# Calculated values for arsenic-doped crystals that contain sulfur: gap between filled and empty levels, maximum atomic spin moment and substitution energy

For 11 arsenic-doped crystals that contain sulfur, the gap between filled and empty levels, maximum atomic spin moment and substitution energy were computed with the unnamed code using PBEsol. The values are collected in the table below.

```
crystal     crystal structure                             defect  gap between filled and empty levels (eV)  max. spin moment of an atom (μB)  substitution energy (eV)
ZnS                    P6_3mc         As-doped, cell of 32 atoms                                     0.000                               0.3                      3.76
Mg2SeS                  P-4m2         As-doped, cell of 32 atoms                                     0.000                               0.3                      3.06
Ga2S3                      Cc         As-doped, cell of 40 atoms                                     0.000                               0.2                      1.97
Mg2ZnCd2S5               Imm2         As-doped, cell of 30 atoms                                     0.053                               0.3                      3.03
Zn2CdS3                 I-4m2         As-doped, cell of 30 atoms                                     0.107                               0.2                      2.45
ZnAg2SiS4                  Pc         As-doped, cell of 32 atoms                                     0.127                               0.2                      1.96
BaAl2Se2S2               Cccm         As-doped, cell of 28 atoms                                     0.131                               0.4                      2.93
MgCdSeS                  Pmm2         As-doped, cell of 32 atoms                                     0.181                               0.3                      2.79
In2SeS                      –  As-doped, sheet, cell of 32 atoms                                     0.202                               0.2                      1.88
ZnGa2S4                 P-42m         As-doped, cell of 28 atoms                                     0.261                               0.3                      2.06
GeSnSeS3                   P1         As-doped, cell of 36 atoms                                     0.340                               0.3                      1.38
```

- Crystals with a higher substitution energy tend to have a smaller gap between filled and empty levels.
- The tendency is not without exceptions. Thus As-doped BaAl2Se2S2 has a higher substitution energy than As-doped Ga2S3 (2.93 eV against 1.97 eV), yet its gap between filled and empty levels is larger: 0.131 eV compared with 0.000 eV.
- A further exception is provided by As-doped MgCdSeS and As-doped ZnAg2SiS4. Although As-doped MgCdSeS has the higher substitution energy (2.79 eV against 1.96 eV), its gap between filled and empty levels is larger than that of As-doped ZnAg2SiS4 (0.181 eV against 0.127 eV).

All defects considered here are neutral. Their energies are given for atoms exchanged with the pure elements.